Density and lattice parameter a across a set of crystals of space group P4/mbm that contain gallium

For this exercise we calculated the density and lattice parameter a of 8 crystals of space group P4/mbm that contain gallium with PBE, using VASP, and collected the results in the table.

| crystal | density (g/cm³) | a (Å) |
|---|---|---|
| Ta3Ga2 | 13.53 | 6.90 |
| Nb3Ga2 | 8.20 | 6.94 |
| Ga2Ni2Sn | 8.15 | 7.26 |
| Ga5Mo2 | 7.87 | 9.13 |
| Zr3Ga2 | 6.83 | 7.35 |
| GaTlTeSe | 6.63 | 8.45 |
| Ga3Ge2 | 5.96 | 7.97 |
| LiSc2Ga2 | 4.03 | 6.86 |

We looked for a link between the lattice parameter a and the density in this table and found none that is clear. With a lattice parameter a of 6.94 Å and 6.86 Å, Nb3Ga2 and LiSc2Ga2 are almost alike in this respect. Their density is not: 8.20 g/cm³ against 4.03 g/cm³. The lattice parameter a is largest for Ga5Mo2, at 9.13 Å, and smallest for LiSc2Ga2, at 6.86 Å.